## Calculated density of states near the Fermi level and maximum atomic spin moment of point defects in crystals that contain cobalt

We calculated the density of states near the Fermi level and maximum atomic spin moment of 9 point defects in crystals that contain cobalt with LDA, using VASP. The values are collected below. The crystal structures were relaxed beforehand with r2SCAN.

| crystal | crystal structure | defect | DOS within 0.4 eV of the Fermi level (states/eV per atom) | max. spin moment of an atom (μB) |
|---|---|---|---|---|
| Al2CoRu | R-3m | Fe-doped, cell of 32 atoms | 0.61 | 1.671 |
| AlCo | CsCl type | Co-on-Al antisite, cell of 32 atoms | 0.62 | 1.383 |
| AlFeCo2 | Heusler | Ir-doped, cell of 32 atoms | 0.71 | 2.653 |
| MnGaCo2 | Heusler | Ni-doped, cell of 32 atoms | 0.73 | 2.665 |
| TaAlCo2 | Heusler | Zr-doped, cell of 32 atoms | 0.76 | 0.754 |
| Co | hcp | Al-doped, cell of 36 atoms | 1.18 | 1.574 |
| FeCo2Si | Heusler | Sb-doped, cell of 32 atoms | 1.26 | 2.593 |
| CoPt | P4/mmm | Ru-doped, cell of 32 atoms | 1.33 | 1.868 |
| TaCo4Ir | F-43m | Co vacancy, cell of 23 atoms | 1.42 | 1.266 |

Of all entries, the Co vacancy in TaCo4Ir reaches the highest density of states near the Fermi level with 1.42 states/eV per atom, while Fe-doped Al2CoRu stays at 0.61 states/eV per atom, the lowest value listed. The maximum atomic spin moment varies without a clear pattern when the crystals are ordered by density of states near the Fermi level. Crystals that contain aluminium (4 of them) average 0.68 states/eV per atom in density of states near the Fermi level, compared with 1.18 states/eV per atom for the remaining entries.